### Results for crystals that contain nitrogen: density and volume per atom

Calculations with PBE in CP2K yield the density and volume per atom of 11 crystals that contain nitrogen, which the table collects. The mean atomic mass requires no calculation of the crystal. It follows from the formula alone.

| crystal | structure | density (g/cm³) | volume per atom (Å³) | mean atomic mass (u) |
|---|---|---|---|---|
| WN | wurtzite | 13.97 | 11.760 | 99 |
| Hf2N2O | I4/mmm | 7.77 | 17.131 | 80 |
| WMoN2 | Cm | 12.52 | 10.209 | 77 |
| WMo2N3 | P6_3/mmc | 11.47 | 10.084 | 70 |
| Cr2WMoN2 | P4mm | 10.66 | 10.690 | 69 |
| Ta3NbV2N6 | P321 | 10.58 | 10.742 | 68 |
| La2Y2N3F3 | Pm | 5.25 | 17.531 | 55 |
| ZrMoN2 | P-3m1 | 8.00 | 11.165 | 54 |
| HfTi2Nb3C5N | Cm | 7.89 | 10.997 | 52 |
| InSi2N | P6_3/mmc | 5.04 | 15.234 | 46 |
| Mg4TiN4 | P-43m | 2.88 | 12.900 | 22 |

No crystal here exceeds La2Y2N3F3 in volume per atom, and none falls below WMo2N3. As a tendency, the density is lower in those crystals whose volume per atom is larger.

The tendency does not hold for WN and Cr2WMoN2. Although WN has a larger volume per atom (11.760 Å³, compared with 10.690 Å³), its density is higher: 13.97 g/cm³ against 10.66 g/cm³. That WN is denser than Cr2WMoN2 although its atoms take up more room is explained by mass alone. Its atoms weigh 99 u on average, those of Cr2WMoN2 only 69 u. Averaged over the 4 crystals that contain molybdenum, the volume per atom is 10.537 Å³. Over the remaining crystals it is 13.756 Å³.